Crystals of space group P4/mmm: Young's modulus, mean nearest-neighbour distance and density

This entry collects 18 crystals of space group P4/mmm. For each one, the Young's modulus, mean nearest-neighbour distance and density were calculated with CHGNet 0.3.0, and the runs were done in the chgnet package.

```
crystal,Young's modulus (GPa),mean nearest-neighbour distance (Å),density (g/cm³)
MoTeO6,238.9,1.919,4.670
Ca2VGeO6,182.0,2.050,4.458
SrCaAl2O6,133.1,2.051,4.229
Ca2TiGeO6,247.4,2.055,4.344
La3Al2FeO9,224.9,2.065,6.468
TiAg2MoO6,164.9,2.069,6.237
MnCuO2,102.6,2.094,5.972
BaCaMn2O6,66.5,2.110,5.301
Ba2VFeO6,159.1,2.124,6.037
KLaSn2O6,166.2,2.212,6.107
KZr2BiO6,148.1,2.244,6.026
MgCdO2,131.1,2.270,5.843
CdCoO2,104.9,2.271,7.132
CdCuO2,99.0,2.271,7.333
Hf2CN,208.5,2.288,13.150
KNaH2,18.2,2.654,1.403
Ta3Mo,76.4,2.839,15.054
TaAu,64.5,2.917,17.725
```

By and large, the Young's modulus and the mean nearest-neighbour distance move in opposite directions here: where the Young's modulus is higher, the mean nearest-neighbour distance is usually smaller. Compare Hf2CN with MnCuO2. The Young's modulus is 208.5 GPa for Hf2CN and 102.6 GPa for MnCuO2, so Hf2CN has the higher Young's modulus. Even so, its mean nearest-neighbour distance is larger: 2.288 Å against 2.094 Å. The 14 crystals that contain oxygen have a mean Young's modulus of 154.9 GPa. The others average 91.9 GPa.